For 7 crystals of space group Fm-3m that contain fluorine, we calculated the longitudinal speed of sound and density with PBE, running Quantum ESPRESSO. Here is what came out.

```
crystal    longitudinal speed of sound (km/s)  density (g/cm³)
Na2NiF6                                  3.75             3.15
K2LiAlF6                                 5.12             2.96
K2SiF6                                   3.48             2.59
Rb2SiF6                                  2.92             3.23
Cs2SiF6                                  2.55             3.61
Na2LiAlF6                                5.89             2.87
Ag2SiF6                                  2.91             4.84
```

The density ranges from 2.59 g/cm³ for K2SiF6 up to 4.84 g/cm³ for Ag2SiF6. Where the density is higher, the longitudinal speed of sound is usually lower. K2LiAlF6 and K2SiF6 go against this. The density of K2LiAlF6 is higher (2.96 g/cm³ versus 2.59 g/cm³), but its longitudinal speed of sound, 5.12 km/s, is higher than the 3.48 km/s of K2SiF6. Here is the density along one group: K2SiF6 2.59 g/cm³, Rb2SiF6 3.23 g/cm³, Cs2SiF6 3.61 g/cm³. It increases at every step.